Calculations with SevenNet-0 in SevenNet give the formation energy and volume per atom shown here. The set holds 11 crystals of three elements.

| crystal | structure | formation energy (eV/atom) | volume per atom (Å³) |
|---|---|---|---|
| Ga3Bi2As | P3m1 | -0.07 | 29.83 |
| Ta2VW3 | Cmmm | -0.18 | 16.38 |
| V6SiSn | Pm-3 | -0.25 | 14.15 |
| Hf2Si3Ge | C2 | -0.52 | 16.48 |
| Gd2AuBi4 | P-4m2 | -0.61 | 29.28 |
| CaIrSi3 | I4mm | -0.65 | 17.61 |
| ThSiTe | I4/mmm | -0.92 | 26.76 |
| MgZn3S4 | Pmn2_1 | -0.95 | 20.93 |
| CsPbBr3 | cubic perovskite | -1.42 | 43.37 |
| SiSn3O8 | Pmmm | -1.79 | 11.46 |
| HfSiO4 | P-3m1 | -2.94 | 22.61 |

Of all the crystals here, CsPbBr3 has the largest volume per atom. Its value is 43.37 Å³. The smallest volume per atom is that of SiSn3O8, 11.46 Å³. In this table, volume per atom and formation energy show no clear relation. Of the crystals listed, 6 contain silicon. On average their volume per atom is 18.18 Å³, against 27.96 Å³ for the rest.